Maximum atomic spin moment and degree of spin polarisation near the Fermi level of crystals that contain cobalt

Calculations with LDA, performed in Quantum ESPRESSO 7.5, provide the maximum atomic spin moment and degree of spin polarisation near the Fermi level of the 7 crystals that contain cobalt gathered in the following table. All calculations start from crystal structures that were first relaxed with PBE.

```
crystal     structure  max. spin moment of an atom (μB)  degree of spin polarisation (%)
HfCoNiSi2       I-4m2                             0.072                                1
Co2Cu          I4/mmm                             1.600                               68
Co2RhIr          R-3m                             1.712                               17
Co2Pd          I4/mmm                             1.808                               63
Co2NiPt          Pmmm                             1.831                               72
Fe3Co3AsP2         Pm                             2.007                               75
FeCoPd           I4mm                             2.795                               68
```

Of all entries, Fe3Co3AsP2 shows the highest degree of spin polarisation near the Fermi level and HfCoNiSi2 the lowest. On the whole, the maximum atomic spin moment is larger where the degree of spin polarisation near the Fermi level is higher, although the trend is not strict. Among the departures from this tendency is Co2Cu. Its degree of spin polarisation near the Fermi level of 68 % exceeds the 63 % of Co2Pd, whereas its maximum atomic spin moment (1.600 μB) is smaller than the 1.808 μB found for Co2Pd.